Single layers: mean nearest-neighbour distance and maximum atomic spin moment

The table lists the mean nearest-neighbour distance and maximum atomic spin moment of 14 single layers, calculated with PBEsol in the unnamed code.

| crystal | mean nearest-neighbour distance (Å) | max. spin moment of an atom (μB) |
|---|---|---|
| ZrVTeSe3 | 2.5675 | 1.1 |
| ReW2MoSeS7 | 2.3977 | 0.3 |
| TiPO3 | 1.6783 | 0.6 |
| CuCl2 | 2.2575 | 0.5 |
| LaNdS6 | 2.7121 | 2.9 |
| LaNdTe6 | 3.1372 | 3.2 |
| CoPd5Cl2 | 2.5684 | 2.3 |
| CoPd5Br2 | 2.6434 | 2.3 |
| VCr2Te4Se2 | 2.5221 | 2.2 |
| Cr2I5Br | 2.6149 | 2.8 |
| NiCl2 | 2.3555 | 1.4 |
| CoPd5I2 | 2.6783 | 2.4 |
| GaNiS2Br2 | 2.3515 | 0.1 |
| LaNdSe6 | 2.8649 | 3.0 |

LaNdTe6 has the largest maximum atomic spin moment, at 3.2 μB. GaNiS2Br2 has the smallest, at 0.1 μB. The maximum atomic spin moment and the mean nearest-neighbour distance tend to rise together: where the maximum atomic spin moment is larger, the mean nearest-neighbour distance is usually larger. TiPO3 and ReW2MoSeS7 break the pattern. TiPO3 has the larger maximum atomic spin moment, 0.6 μB to 0.3 μB, but its mean nearest-neighbour distance is smaller, 1.6783 Å to 2.3977 Å. The mean maximum atomic spin moment is 3.0 μB for the 3 crystals that contain neodymium and 1.5 μB for all others.